Listed below are maximum atomic spin moment and density of states near the Fermi level for 13 point defects in crystals that contain nickel. None of the values is measured, since all come from r2SCAN calculations in the unnamed plane-wave code.

| crystal | crystal structure | defect | max. spin moment of an atom (μB) | DOS within 0.4 eV of the Fermi level (states/eV per atom) |
|---|---|---|---|---|
| MnNi3O4 | P2/m | Fe-doped, cell of 32 atoms | 4.08 | 0.132 |
| NiSi2 | fluorite | Mn-doped, cell of 24 atoms | 3.74 | 0.221 |
| In2Ni3Se2 | R-3m | Fe-doped, cell of 28 atoms | 2.75 | 0.427 |
| Fe2Ni3Pt3 | Pmm2 | 8.33% Pd | 3.41 | 0.588 |
| FeNi | P4/mmm | Au-doped, cell of 32 atoms | 2.99 | 0.608 |
| Fe5Ni4Pt | P4/mmm | 20% Mn | 3.61 | 0.658 |
| MnZnNi6 | P4/mmm | Cu-doped, cell of 32 atoms | 3.58 | 0.737 |
| Ti3Ni13 | P-6m2 | 16.7% V | 0.91 | 0.796 |
| LaNi5 | P6/mmm | Ni vacancy (6-fold site), cell of 35 atoms | 0.50 | 0.855 |
| Co5Ni4 | I4/mmm | far pair of Au dopants, cell of 27 atoms | 1.99 | 0.860 |
| Ni3Pt2Ru | C2/m | 16.7% Cu | 1.15 | 0.894 |
| FeNi4Pd2Pt | P4mm | Pd vacancy, cell of 31 atoms | 3.29 | 0.927 |
| Th2Ni17 | P6_3/mmc | Ni-on-Th antisite (18-fold site), cell of 38 atoms | 1.05 | 1.097 |

In most cases, a higher density of states near the Fermi level goes with a smaller maximum atomic spin moment. One exception concerns Cu-doped MnZnNi6 and Fe-doped In2Ni3Se2. Of the two, Cu-doped MnZnNi6 has the higher density of states near the Fermi level, at 0.737 states/eV per atom compared with 0.427 states/eV per atom. Its maximum atomic spin moment of 3.58 μB is nevertheless larger than the 2.75 μB found for Fe-doped In2Ni3Se2. The density of states near the Fermi level is almost identical for the Ni vacancy in LaNi5 (0.855 states/eV per atom) and Co5Ni4 (far pair of Au dopants) (0.860 states/eV per atom). The maximum atomic spin moment, by contrast, is 0.50 μB for the Ni vacancy in LaNi5 and 1.99 μB for Co5Ni4 (far pair of Au dopants). Of the crystals listed, Fe-doped MnNi3O4 has the largest maximum atomic spin moment, at 4.08 μB. The smallest maximum atomic spin moment belongs to the Ni vacancy in LaNi5, at 0.50 μB. The 4 crystals that contain iron have a mean maximum atomic spin moment of 3.33 μB. The remaining crystals average 2.19 μB.